Crystals that contain aluminium: effective hole mass and mean nearest-neighbour distance

For 7 crystals that contain aluminium I give here the effective hole mass and mean nearest-neighbour distance. The values come from my own calculations with PW91, run in SIESTA.

```
crystal       structure  hole mass (mₑ)  mean nearest-neighbour distance (Å)
AlInO3              R3c            2.90                               1.9550
CaZrAl2O6        P4/mmm            0.78                               1.9868
Al4Ga2As5P           Cm            0.23                               2.4586
Al3P2N            I-4m2            0.36                               2.1911
VAlO4             I-4m2            1.94                               1.8815
AlP         zinc blende            0.34                               2.3964
Al2In2AsP3           Cm            0.20                               2.4680
```

On the whole, the mean nearest-neighbour distance is smaller where the effective hole mass is larger. Compare AlInO3 and VAlO4. Although the effective hole mass of AlInO3 (2.90 mₑ) is larger than that of VAlO4 (1.94 mₑ), the mean nearest-neighbour distance of AlInO3 (1.9550 Å) is larger than that of VAlO4 (1.8815 Å).

The effective hole mass ranges from 0.20 mₑ for Al2In2AsP3 to 2.90 mₑ for AlInO3. Among the crystals that contain oxygen, 3 in all, the effective hole mass averages 1.87 mₑ. The remaining crystals average 0.28 mₑ.